The table lists the density and volume per atom of 14 crystals of space group P-6m2 that contain nitrogen, calculated with PBE in the unnamed code. PBE usually gives volumes slightly larger than measured, and so densities slightly too low.

```
crystal,density (g/cm³),volume per atom (Å³)
TiW2N3,12.50,10.13
Ti2Ta3N5,11.18,10.53
TiTa3N4,12.58,10.67
TaN,14.82,10.92
V2SiN2,4.65,11.28
NbAl2N3,4.59,11.38
Zr5TiN6,6.94,11.72
ZnGe2N2,5.66,14.00
HfB3N,4.90,15.23
Zn2Si2N,4.33,15.42
ZrNb3N,6.59,19.35
Mg2Ge2N,3.51,19.66
CsNiN,3.73,30.50
BaTlN,6.20,31.75
```

BaTlN has the largest volume per atom in the table, 31.75 Å³, and TiW2N3 the smallest volume per atom, 10.13 Å³. Where the volume per atom is larger, the density is usually lower. Not all crystals follow this. ZrNb3N has a larger volume per atom than NbAl2N3 (19.35 Å³ against 11.38 Å³) but a higher density (6.59 g/cm³ against 4.59 g/cm³). The higher density of ZrNb3N comes from its heavier atoms: the mean atomic mass is 76.8 u, against 31.5 u for NbAl2N3. This outweighs its larger volume per atom. The volume per atom averages 10.76 Å³ among the 4 crystals that contain titanium and 17.95 Å³ among the rest.